**Maximum shift of a host atom and defect formation energy of point defects in crystals that contain selenium**

Listed here are 19 point defects in crystals that contain selenium together with their maximum shift of a host atom and defect formation energy, each obtained from a SevenNet-0 calculation in SevenNet.

```
crystal      crystal structure                                                                        defect  max. shift of a host atom (Å)  defect formation energy (eV)
Ti3Se2O4                    C2                                     O vacancy (site 2 of 3), cell of 26 atoms                           0.46                           6.2
TiSn3SeS7                    –                    Sn vacancy (next to 5 S and 1 Se), sheet, cell of 35 atoms                           1.12                           2.9
ZnCd3Se2S2                 R3m                           S vacancy (next to 3 Cd and 1 Zn), cell of 31 atoms                           0.51                           2.4
InCuSeS                   Pmm2                                                  In vacancy, cell of 31 atoms                           0.28                           2.2
MgZn2SeS2                 P3m1                                             Se interstitial, cell of 25 atoms                           1.03                           2.1
Li2ZnSeO                P4/mmm                                           Zn-on-Li antisite, cell of 40 atoms                           0.06                           1.8
Mg2HgTe2Se               I-4m2  Hg-on-Mg antisite, +2.4% biaxial strain in the (001) plane, cell of 30 atoms                           0.11                           1.7
MgSn2Se2S                P-3m1                                            Sn-on-S antisite, cell of 24 atoms                           0.07                           1.3
Na3CaLuSe4               P-43m                                           Na-on-Ca antisite, cell of 36 atoms                           0.14                           1.0
PdSe2                     Pa-3                                                  Pd vacancy, cell of 23 atoms                           0.14                           0.9
Hg6Te3Se2S                P3m1                                    Se vacancy (site 2 of 2), cell of 35 atoms                           2.47                           0.9
Bi2Sb2Te5Se                 Cm                                    Sb vacancy (site 2 of 2), cell of 29 atoms                           0.29                           0.8
Sc2SeO2                 I4/mmm                                             Se interstitial, cell of 26 atoms                           1.14                           0.5
GaInCdSe4                  I-4                                              H interstitial, cell of 36 atoms                           0.33                           0.4
SnPb4Se5                  R-3m                             Sn-on-Pb antisite (site 1 of 2), cell of 30 atoms                           0.08                           0.3
Cd2SeS                    R-3m                                            Se-on-S antisite, cell of 28 atoms                           0.06                           0.0
ZnHgSeS                    R3m                                            Se-on-S antisite, cell of 28 atoms                           0.11                           0.0
Y4Te4SeS                  Imm2                             Se-on-Te antisite (5-fold site), cell of 30 atoms                           0.33                          -0.4
MgHgTeSe                  P3m1                                              O interstitial, cell of 37 atoms                           1.23                          -1.3
```

The 4 crystals that contain mercury have a mean maximum shift of a host atom of 0.98 Å, and the others one of 0.40 Å. In this table, the defect formation energy and the maximum shift of a host atom show no clear relation to each other.

All defects here are neutral. Their energies refer to atoms exchanged with the pure elements.